**Data set on films that contain palladium: density of states near the Fermi level and work function**

Calculated values of density of states near the Fermi level and work function are given for 12 films that contain palladium. All calculations were carried out in VASP at the r2SCAN level. The geometries were taken from an earlier relaxation with PBEsol.

```
crystal         crystal structure                     film  DOS within 0.2 eV of the Fermi level (states/eV per atom)  work function (eV)
MgTi3Pd2(101)                   –  12 Å, Mg at the surface                                                      0.793               3.323
BaZnPdSb2(110)             P4/nmm                    9.5 Å                                                      0.384               3.583
PdPb2(101)                 I4/mcm                    8.9 Å                                                      0.518               3.994
Ti3Pd2Bi(101)                   –  12 Å, Bi at the surface                                                      0.725               4.399
In3NiPd(11-20)               P3m1                    8.9 Å                                                      0.420               4.404
NiPdSi(11-20)                P3m1                    4.0 Å                                                      0.801               4.600
NiPdGe2(100)               Pmn2_1                    7.0 Å                                                      0.444               4.604
PdSi(010)                    Pnma                    5.2 Å                                                      0.386               4.622
Pd3P(010)                    Pnma                    7.4 Å                                                      0.364               4.661
Pd4Se(001)                P-42_1c                   11.3 Å                                                      0.582               4.716
PdIr(11-20)                  R-3m                    6.8 Å                                                      1.596               4.801
NiPdGe(100)                Pmn2_1                    7.8 Å                                                      0.607               4.846
```

For the crystals listed here, the work function and the density of states near the Fermi level appear to be unrelated. PdIr(11-20) and NiPdGe(100) have nearly the same work function (4.801 eV and 4.846 eV) but clearly different densities of states near the Fermi level (1.596 states/eV per atom and 0.607 states/eV per atom). The lowest density of states near the Fermi level was calculated for Pd3P(010), 0.364 states/eV per atom, whereas PdIr(11-20) reaches the highest density of states near the Fermi level in the set, 1.596 states/eV per atom.